### Crystals that contain carbon: elastic constant C11, elastic constant C33 and density

All values below are calculated results, not measurements: elastic constant C11, elastic constant C33 and density of 9 crystals that contain carbon, obtained with PET-OMat-S using UPET.

```
crystal       structure  C11 (GPa)  C33 (GPa)  density (g/cm³)
ZrCrCN              R3m     425.90      367.9            6.518
CaV2C2             P4mm     210.57      118.0            3.433
CrMoC2           P4/mmm     402.18      539.5            7.371
Ti2Nb4C3          P-3m1     351.96      325.9            6.651
Ta3VWC5             R3m     536.33      521.8           13.034
Zr5C2N3            R-3m     420.44      394.8            6.923
Hf4Ti3C3N4         I4mm     453.00      548.7            9.993
TiNb2C         P6_3/mmc     167.86      266.4            6.632
Mg2Ni4RhRuC2     I4/mmm     264.07      426.9            7.193
```

The density of Ta3VWC5 is the highest in the set (13.034 g/cm³), and that of CaV2C2 is the lowest (3.433 g/cm³). In most cases, the crystal with the higher density also has the higher elastic constant C33. Ti2Nb4C3 and ZrCrCN do not fit the tendency. The density of Ti2Nb4C3 is higher (6.651 g/cm³ against 6.518 g/cm³), while its elastic constant C33 is lower (325.9 GPa against 367.9 GPa).